Values for ionisation energy, electron affinity and mean nearest-neighbour distance of 12 films that contain antimony come from PBEsol calculations run in VASP 6.6.1.

| crystal | crystal structure | film | ionisation energy (eV) | electron affinity (eV) | mean nearest-neighbour distance (Å) |
|---|---|---|---|---|---|
| MgSb2(010) | P2_1/m | 8.1 Å | 4.507 | 4.3 | 2.84 |
| In3Sb2P(010) | Imm2 | 6.7 Å | 4.798 | 4.5 | 2.66 |
| Sb3As2(11-20) | – | 11 Å, As at the surface | 4.851 | 4.7 | 2.62 |
| NaLiSb2Se4(010) | Cm | 5.7 Å | 4.925 | 4.4 | 2.60 |
| In6Sb2AsP3(010) | Cm | 6.5 Å | 5.016 | 4.6 | 2.59 |
| Al2Ga3Sb4As(100) | Imm2 | 8.6 Å | 4.684 | 4.2 | 2.59 |
| Ga3Sb2As(10-10) | – | 11 Å, As at the surface | 4.788 | 4.2 | 2.54 |
| Al2Ga3Sb2As3(11-20) | R3m | 6.2 Å | 4.972 | 4.9 | 2.49 |
| Al3SbAs2(11-20) | P3m1 | 6.2 Å | 5.149 | 5.1 | 2.49 |
| Ir2SbAsS2(001) | P2_1 | 17.7 Å | 4.999 | 4.6 | 2.38 |
| Sb3N5(001) | Cmcm | 10.4 Å | 5.799 | 5.5 | 2.04 |
| CaSb2O6(11-20) | P-31m | 7.9 Å | 7.165 | 5.5 | 1.99 |

The ionisation energy and the electron affinity tend to move together: higher ionisation energy, larger electron affinity. One exception is In6Sb2AsP3(010). Its ionisation energy is higher than that of Al2Ga3Sb2As3(11-20) (5.016 eV vs 4.972 eV), but its electron affinity is smaller (4.6 eV vs 4.9 eV).